Calculations with SevenNet-l3i5 in SevenNet were carried out for 13 crystals that contain germanium. The table lists the resulting longitudinal speed of sound and shear modulus. The mean atomic mass was not a result of the calculations. It followed from the chemical formula.

| crystal | mean atomic mass (u) | longitudinal speed of sound (km/s) | shear modulus (GPa) |
|---|---|---|---|
| Si2GeSnO8 (Pm) | 31 | 8.738 | 138.33 |
| RuGe3O8 (Immm) | 37 | 7.665 | 111.09 |
| Fe2Si3Ge (I4mm) | 45 | 6.178 | 53.24 |
| LuNbGe2O8 (I-4m2) | 45 | 6.823 | 76.77 |
| Ca6GeSnO2 (P4/mmm) | 46 | 5.462 | 33.76 |
| CdGeN2 (R3m) | 53 | 5.445 | 45.59 |
| Ni2CuGe2 (Pmma) | 65 | 4.954 | 44.07 |
| Fe3Rh3Si2Ge (P-6) | 67 | 5.058 | 40.07 |
| Si3Ge11Sn2 (Pm) | 70 | 4.428 | 26.35 |
| Si2Ge11Sn3 (Pm) | 76 | 4.247 | 23.00 |
| ZnCu2GeTe2Se2 (P1) | 85 | 3.794 | 19.24 |
| ZrHf3Si2Ge2 (Pm) | 104 | 4.545 | 55.48 |
| IrGe (C2/m) | 132 | 4.344 | 46.85 |

The longitudinal speed of sound was highest for Si2GeSnO8 (8.738 km/s) and lowest for ZnCu2GeTe2Se2 (3.794 km/s). A higher mean atomic mass mostly went together with a lower longitudinal speed of sound.

The trend did not hold for ZrHf3Si2Ge2 compared with Si2Ge11Sn3. Although ZrHf3Si2Ge2 had the higher mean atomic mass (104 u versus 76 u), its longitudinal speed of sound (4.545 km/s) was higher than that of Si2Ge11Sn3 (4.247 km/s). Averaged over the 4 crystals that contain oxygen, the longitudinal speed of sound was 7.172 km/s. For the rest it was 4.777 km/s.